### Calculated gap between filled and empty levels and defect formation energy, point defects in crystals that contain oxygen

Below are gap between filled and empty levels and defect formation energy for 11 point defects in crystals that contain oxygen. All numbers come from our own PBE+D3(BJ) calculations in CP2K.

\begin{tabular}{lrrrr}
\hline
crystal & crystal structure & defect & gap between filled and empty levels (eV) & defect formation energy (eV) \\
\hline
SiO2 & Pbcn & O vacancy, cell of 23 atoms & 3.11 & 2.46 \\
Al2AsPO8 & P222 & As-on-Al antisite (site 2 of 2), cell of 24 atoms & 2.69 & 6.11 \\
SiGe3O8 & C2 & Ge interstitial, cell of 25 atoms & 2.44 & 1.62 \\
Te6Br2O11 & Cmcm & O interstitial, cell of 39 atoms & 1.18 & 1.95 \\
LiHO & – & H vacancy, sheet, cell of 23 atoms & 1.16 & 2.92 \\
RbKSn2O3 & R-3m & K-on-Rb antisite, +1\% biaxial strain in the (0001) plane, cell of 28 atoms & 1.06 & -0.10 \\
SbOF & Pnma & Sb vacancy, cell of 23 atoms & 0.64 & 5.74 \\
MgSnO2 & P2\_1/m & Mg vacancy (4-fold site), cell of 31 atoms & 0.02 & 5.75 \\
ZnI2O6 & P3 & I vacancy (site 2 of 2), cell of 26 atoms & 0.00 & 7.00 \\
Bi2SO2 & P-3m1 & Bi interstitial, cell of 31 atoms & 0.00 & 4.12 \\
SrSnO3 & cubic perovskite & Li interstitial, cell of 41 atoms & 0.00 & 0.22 \\
\hline
\end{tabular}

Among these crystals, 3 contain tin. Their gap between filled and empty levels averages 0.36 eV, while the rest average 1.40 eV. In this table the defect formation energy and the gap between filled and empty levels show no clear relation. We treat the defects as neutral and take their energies for atoms exchanged with the pure elements.